The table below lists the elastic constant C11, longitudinal speed of sound and density of 10 elemental crystals, calculated with CHGNet 0.3.0 in the chgnet package.

| crystal | structure | C11 (GPa) | longitudinal speed of sound (km/s) | density (g/cm³) |
|---|---|---|---|---|
| C | P6_3/mmc | 640 | 13.25 | 3.5 |
| C | diamond | 554 | 13.58 | 3.5 |
| Ir | fcc | 432 | 4.54 | 21.9 |
| Co | hcp | 181 | 4.03 | 9.0 |
| Se | Pm-3m | 135 | 4.20 | 6.0 |
| Zr | P6/mmm | 123 | 4.09 | 6.5 |
| Au | fcc | 115 | 2.56 | 18.0 |
| Ti | hcp | 100 | 4.54 | 4.6 |
| Si | I4/mmm | 84 | 6.54 | 2.2 |
| Al | hcp | 80 | 5.15 | 2.7 |

The longitudinal speed of sound ranges from 2.56 km/s for Au to 13.58 km/s for C (diamond). If the crystals are compared in pairs, the one with the higher density usually has the lower longitudinal speed of sound. The trend does not hold everywhere. Compare Ir and Zr, with a density of 21.9 g/cm³ and 6.5 g/cm³ respectively. Although Ir has the higher density, its longitudinal speed of sound of 4.54 km/s is higher than the 4.09 km/s found for Zr.